We computed the defect formation energy, density of states near the Fermi level and maximum shift of a host atom of 8 hydrogen interstitials at the r2SCAN level in the unnamed plane-wave code, and the table gathers the values.

| crystal | crystal structure | defect | defect formation energy (eV) | DOS within 0.4 eV of the Fermi level (states/eV per atom) | max. shift of a host atom (Å) |
|---|---|---|---|---|---|
| Ga5AsP2N2 | R3m | H interstitial, cell of 41 atoms | 0.095 | 0.07 | 0.732 |
| In2AsN | R3m | H interstitial, −2% biaxial strain in the (0001) plane, cell of 29 atoms | -0.135 | 0.17 | 0.638 |
| Li | bcc | H interstitial, cell of 55 atoms | -0.550 | 0.43 | 0.342 |
| Li7Mg | P-6m2 | H interstitial, cell of 49 atoms | -0.447 | 0.40 | 0.137 |
| ScN | rock salt | H interstitial, cell of 33 atoms | 1.095 | 0.07 | 0.125 |
| Sc7Cl10 | C2/m | H interstitial, cell of 52 atoms | -1.218 | 0.44 | 0.070 |
| TiNbAl6 | C2/m | H interstitial, cell of 25 atoms | 0.211 | 0.24 | 0.069 |
| WMoC | I-4m2 | H interstitial, cell of 31 atoms | 0.076 | 0.38 | 0.050 |

As a rule, though not a strict one, the density of states near the Fermi level decreases as the defect formation energy increases. The trend does not hold for the H interstitial in TiNbAl6 and the H interstitial in Ga5AsP2N2. Although the defect formation energy of the H interstitial in TiNbAl6 is higher (0.211 eV versus 0.095 eV), its density of states near the Fermi level (0.24 states/eV per atom) is higher than that of the H interstitial in Ga5AsP2N2 (0.07 states/eV per atom). Splitting the table, we find a mean defect formation energy of 0.352 eV for the 3 crystals that contain nitrogen and of -0.386 eV for all others. Defect energies are for neutral defects, with atoms exchanged with the pure elements.